Calculations with PET-OMat-S in UPET 0.3.1 gave the minimum optical phonon frequency and mean nearest-neighbour distance of 9 crystals of two elements. The table shows the results.

\begin{tabular}{lrrr}
\hline
crystal & structure & min. optical phonon at Γ (cm⁻¹) & mean nearest-neighbour distance (Å) \\
\hline
Zr2Ti3 & R-3m & -99 & 2.8166 \\
TiW4 & C2/m & 123 & 2.7332 \\
Mn3Ge & Cu3Au type & 200 & 2.5854 \\
ThGa12 & Fm-3m & -80 & 2.4989 \\
Cu2S & P4\_32\_12 & 47 & 2.2884 \\
Ti2C & R-3m & 254 & 2.1136 \\
ZrB2 & P6/mmm & 449 & 2.0710 \\
LaC2 & I4/mmm & 262 & 1.7444 \\
YC2 & I4/mmm & 317 & 1.6826 \\
\hline
\end{tabular}

The mean nearest-neighbour distance and the minimum optical phonon frequency tend to move in opposite directions. A larger mean nearest-neighbour distance usually goes with a lower minimum optical phonon frequency. TiW4 and ThGa12 break the pattern. The mean nearest-neighbour distance is 2.7332 Å for TiW4 and 2.4989 Å for ThGa12. The minimum optical phonon frequency is 123 cm⁻¹ for TiW4 and −80 cm⁻¹ for ThGa12, so that of TiW4 is higher. The smallest mean nearest-neighbour distance belongs to YC2 (1.6826 Å). The largest belongs to Zr2Ti3 (2.8166 Å).

The table lists imaginary frequencies as negative numbers. Any such mode means the structure is not stable as given.